The following table contains calculated values of the gap between filled and empty levels, substitution energy and change in volume per atom for 7 point defects in crystals that contain oxygen. The calculations were carried out in the unnamed code with PBEsol.

| crystal | crystal structure | defect | gap between filled and empty levels (eV) | substitution energy (eV) | change in volume (%) |
|---|---|---|---|---|---|
| PbO2 | Pbcn | Sb-doped, cell of 24 atoms | 0.000 | -2.61 | -0.56 |
| Mg3Zn2O5 | I4/mmm | Bi-doped, cell of 50 atoms | 0.000 | 6.95 | 4.87 |
| Th2SbIO2 | P4mm | Cl-doped, cell of 24 atoms | 0.000 | -0.90 | -1.67 |
| Zr2HfTiO8 | C222 | Y-doped, cell of 36 atoms | 0.131 | 2.63 | 1.60 |
| MoO3 | P2_1/c | Rh-doped, cell of 32 atoms | 0.156 | 7.55 | -3.70 |
| GaBiTeO6 | P312 | Al-doped, cell of 54 atoms | 2.256 | -2.93 | -0.51 |
| BaWO4 | I4_1/a | S-doped, cell of 24 atoms | 3.385 | 3.09 | 4.44 |

No clear relation between the change in volume per atom and the gap between filled and empty levels is seen in this table.